The following table gives calculated values for 10 crystals that contain tin. The density and density of states near the Fermi level were computed with r2SCAN, and all runs were performed with VASP.

| crystal | structure | density (g/cm³) | DOS within 0.2 eV of the Fermi level (states/eV per atom) |
|---|---|---|---|
| SnTeS | R3m | 5.5 | 0.643 |
| SnAsO4 | I-4m2 | 5.6 | 0.132 |
| Na2SnPbO4 | P-6m2 | 5.7 | 0.088 |
| BeSn2PbAs4 | I-4 | 5.7 | 0.455 |
| ZnSn4Te5 | I4/mmm | 6.3 | 0.075 |
| Si2Sn3Pb3 | Pmm2 | 6.4 | 0.161 |
| SnAs | rock salt | 6.8 | 0.303 |
| GeSn | P2/c | 6.9 | 0.395 |
| NbSnPb2O6 | P4mm | 8.3 | 0.142 |
| CuAgPdSn | Pmm2 | 10.1 | 0.311 |

The values of density of states near the Fermi level and density do not appear to be related in any systematic way here. The density of states near the Fermi level ranges from 0.075 states/eV per atom for ZnSn4Te5 to 0.643 states/eV per atom for SnTeS.